# On the maximum shift of a host atom, defect formation energy and outward shift of the neighbours of point defects in crystals that contain silicon

Listed below are the maximum shift of a host atom, defect formation energy and outward shift of the neighbours of 8 point defects in crystals that contain silicon, each of them calculated at the PET-MAD-S 1.6 level with UPET 0.3.1.

\begin{tabular}{lrrrrr}
\hline
crystal & crystal structure & defect & max. shift of a host atom (Å) & defect formation energy (eV) & mean outward shift of neighbours (Å) \\
\hline
Si3Ge3N8 & Cc & Si-on-Ge antisite (site 1 of 3), cell of 28 atoms & 0.1 & -2.441 & -0.08 \\
Si3Ge4Sn & P-43m & Si-on-Ge antisite, cell of 32 atoms & 0.0 & 0.045 & -0.04 \\
SiS2 & I-42d & S vacancy, cell of 23 atoms & 0.5 & 1.326 & -0.34 \\
SiC & Imm2 & Si vacancy (site 2 of 3), cell of 29 atoms & 0.3 & 1.342 & 0.26 \\
HfTiSi4 & Amm2 & Si vacancy (next to 2 Hf, 6 Si and 2 Ti), −2.4\% biaxial strain in the (010) plane, cell of 29 atoms & 0.1 & 1.421 & -0.02 \\
SiGe11 & Cm & Ge vacancy (site 7 of 11), cell of 23 atoms & 0.4 & 2.591 & -0.30 \\
TaSiC2 & P6\_3mc & Si-on-C antisite (next to 3 Si and 1 Ta), cell of 32 atoms & 0.4 & 2.693 & 0.28 \\
Si7Ge & R3 & Ge vacancy, cell of 31 atoms & 1.2 & 3.769 & -0.44 \\
\hline
\end{tabular}

On the whole, crystals with a higher defect formation energy also tend to have a larger maximum shift of a host atom, although the tendency is not without exceptions. The comparison between the Si vacancy in HfTiSi4 and the S vacancy in SiS2 does not fit this picture. The defect formation energy of the Si vacancy in HfTiSi4 is 1.421 eV, higher than the 1.326 eV of the S vacancy in SiS2, but the maximum shift of a host atom of the Si vacancy in HfTiSi4 is smaller, at 0.1 Å compared with 0.5 Å. The highest defect formation energy in the table is found for the Ge vacancy in Si7Ge, namely 3.769 eV, and the lowest for the Si-on-Ge antisite in Si3Ge3N8, namely -2.441 eV. Here the defects carry no charge, and their energies are defined with respect to atoms exchanged with the pure elements.